Calculated ionisation energy, band gap and electron affinity of films with (11-20) faces that contain nitrogen

Below are 9 films with (11-20) faces that contain nitrogen with their ionisation energy, band gap and electron affinity, as calculated in GPAW 26.7.0 with PBEsol+D3(BJ). The structures used here come from an earlier relaxation with PBEsol.

```
crystal	crystal structure	film	ionisation energy (eV)	band gap (eV)	electron affinity (eV)
AlGaPN(11-20)	P3m1	3.5 Å	5.7	2.504	3.17
Ga3As2N(11-20)	P3m1	3.7 Å	5.6	2.101	3.47
Ga2AsN(11-20)	P3m1	3.6 Å	5.2	2.045	3.19
ZnSiN2(11-20)	P3m1	4.6 Å	5.6	1.163	4.48
Ga2PN(11-20)	P3m1	7.0 Å	5.4	1.118	4.23
In20As3P15N2(11-20)	–	10 Å, N at the surface	5.1	0.823	4.23
Al2PN(11-20)	R3m	5.2 Å	5.2	0.773	4.45
In2PN(11-20)	P3m1	7.6 Å	5.2	0.708	4.51
Ga4Sb2AsN(11-20)	–	8 Å, N at the surface	4.6	0.323	4.25
```

- The electron affinity ranges from 3.17 eV for AlGaPN(11-20) up to 4.51 eV for In2PN(11-20).
- There is a rough trend that the electron affinity is smaller where the band gap is larger.
- ZnSiN2(11-20) and In20As3P15N2(11-20) do not follow this. The band gap of ZnSiN2(11-20) is larger (1.163 eV versus 0.823 eV), but its electron affinity of 4.48 eV is larger than the 4.23 eV of In20As3P15N2(11-20).
- Crystals that contain gallium (5 of them) have a mean electron affinity of 3.66 eV, compared with 4.42 eV for the others.